The table below lists the gap between filled and empty levels and maximum atomic spin moment of 6 vanadium-doped crystals, calculated with DD-r2SCANH in the unnamed code. The crystal structures were relaxed beforehand with r2SCAN.

| crystal | crystal structure | defect | gap between filled and empty levels (eV) | max. spin moment of an atom (μB) |
|---|---|---|---|---|
| CaTiGeO5 | C2/c | V-doped, cell of 32 atoms | 4.336 | 0.86 |
| ZrSiO4 | I4_1/amd | V-doped, cell of 48 atoms | 3.999 | 0.78 |
| BaZrO3 | I4/mcm | V-doped, cell of 40 atoms | 3.954 | 0.88 |
| Ti2GaPt2Sb | I-42d | V-doped, cell of 24 atoms | 0.686 | 1.69 |
| CdCuAgSiTe4 | I-4 | V-doped, cell of 40 atoms | 0.873 | 1.79 |
| InGaZnO4 | R3m | V-doped, cell of 28 atoms | 3.570 | 1.72 |

Sorting the table by gap between filled and empty levels shows the maximum atomic spin moment generally decreasing, with some exceptions. Compare V-doped CaTiGeO5 with V-doped ZrSiO4: the former has the larger gap between filled and empty levels, at 4.336 eV against 3.999 eV, but its maximum atomic spin moment of 0.86 μB is larger than the 0.78 μB of V-doped ZrSiO4. The gap between filled and empty levels ranges from 0.686 eV for V-doped Ti2GaPt2Sb to 4.336 eV for V-doped CaTiGeO5.